**Films with (110) faces with their computed mean nearest-neighbour distance and surface energy**

Listed are 8 films with (110) faces together with their mean nearest-neighbour distance and surface energy. The numbers come from calculations with SevenNet-l3i5+D3(BJ), run in SevenNet.

| crystal | crystal structure | film | mean nearest-neighbour distance (Å) | surface energy (J/m²) |
|---|---|---|---|---|
| CaSe(110) | rock salt | 8.4 Å | 2.85 | 1.01 |
| CdTe(110) | zinc blende | 9.3 Å | 2.79 | 0.34 |
| NbBiTe4(110) | Imma | 5.7 Å | 2.73 | 0.35 |
| InAs(110) | zinc blende | 12.9 Å | 2.65 | 0.62 |
| MgSiAs2(110) | I-42d | 6.3 Å | 2.38 | 0.86 |
| TaRhO4(110) | I4_1md | 4.7 Å | 1.92 | 1.33 |
| AlN(110) | zinc blende | 12.4 Å | 1.86 | 2.73 |
| TiO2(110) | I4_1/amd | 5.3 Å | 1.81 | 1.25 |

By and large, the mean nearest-neighbour distance and the surface energy move in opposite directions here: where the mean nearest-neighbour distance is larger, the surface energy is usually lower. There are exceptions, CaSe(110) among them. Its mean nearest-neighbour distance (2.85 Å) is larger than that of NbBiTe4(110) (2.73 Å), while its surface energy (1.01 J/m²) is higher than that of NbBiTe4(110) (0.35 J/m²). The highest surface energy in the table belongs to AlN(110), at 2.73 J/m². At the other end, CdTe(110) has the lowest surface energy, at 0.34 J/m².